**Results for the density and volume per atom of crystals of four elements**

We calculated the density and volume per atom of 12 crystals of four elements with PBEsol, using VASP 6.6.1, and collected the results in the table below. The mean atomic mass was not a result of the calculations but followed from the chemical formula.

```
crystal	density (g/cm³)	mean atomic mass (u)	volume per atom (Å³)
In4CdSb4Se (Cm)	5.638	113.8	33.511
Ba2Ag2AsP (P-6m2)	6.307	99.4	26.166
Mg2PbTe2Se (Imm2)	4.686	98.3	34.842
NiCu2Ag3Sb2 (Amm2)	9.569	94.1	16.332
GeSnSeS (P3m1)	5.254	75.6	23.892
Al2InSbAs2 (I-4m2)	4.567	73.4	26.688
Be4PbSe4S (Imm2)	5.041	59.1	19.475
Co2CuPtO4 (P2/m)	9.268	55.1	9.866
LaLuGa2O6 (R32)	8.104	54.9	11.255
Y2Sc3In3N8 (Pm)	6.374	48.1	12.525
TiNb2CN2 (Imm2)	7.351	45.6	10.305
Mg3ZnSeS3 (Pm-3m)	3.676	39.2	17.699
```

The data showed a general tendency for the mean atomic mass to be higher where the volume per atom was larger. The tendency did not hold for Mg3ZnSeS3 compared with Co2CuPtO4: with a larger volume per atom (17.699 Å³ against 9.866 Å³), Mg3ZnSeS3 had a lower mean atomic mass, 39.2 u against 55.1 u. For the 5 crystals that contain selenium, the mean volume per atom came to 25.884 Å³. For the remaining crystals it came to 16.162 Å³. Of the crystals listed, Mg2PbTe2Se had the largest volume per atom (34.842 Å³) and Co2CuPtO4 the smallest (9.866 Å³).